Computed work function, surface energy and density of states near the Fermi level in films that contain rhenium

The table below lists the work function, surface energy and density of states near the Fermi level of 8 films that contain rhenium, which I calculated with PBE in GPAW 26.7.0.

| crystal | crystal structure | film | work function (eV) | surface energy (J/m²) | DOS within 0.2 eV of the Fermi level (states/eV per atom) |
|---|---|---|---|---|---|
| NiRe3(0001) | P6_3/mmc | 4.4 Å | 5.12 | 2.815 | 1.402 |
| CoReP(010) | Pnma | 7.6 Å | 5.05 | 2.223 | 0.936 |
| RuRe(10-10) | P-3m1 | 7.1 Å | 4.72 | 2.916 | 0.978 |
| HfReTe2S2(110) | Imm2 | 15.8 Å | 4.69 | 0.327 | 0.346 |
| Ta2RuRe(110) | Heusler | 6.8 Å | 4.69 | 2.625 | 0.809 |
| ReMoTe2S2(110) | Imm2 | 5.1 Å | 4.63 | 0.450 | 0.403 |
| ReTe2(001) | Pa-3 | 9.8 Å | 4.56 | 0.513 | 0.560 |
| YRe2(10-10) | P6_3/mmc | 4.7 Å | 3.12 | 2.134 | 0.950 |

As a rough rule, the higher the density of states near the Fermi level, the higher the surface energy, with some exceptions. I would point to YRe2(10-10) and Ta2RuRe(110) as a case that goes against this. Although YRe2(10-10) has the higher density of states near the Fermi level (0.950 states/eV per atom, compared with 0.809 states/eV per atom), its surface energy (2.134 J/m²) is lower than that of Ta2RuRe(110) (2.625 J/m²). If I average the surface energy over the 3 crystals that contain tellurium, I get 0.430 J/m². For the rest the mean is 2.543 J/m².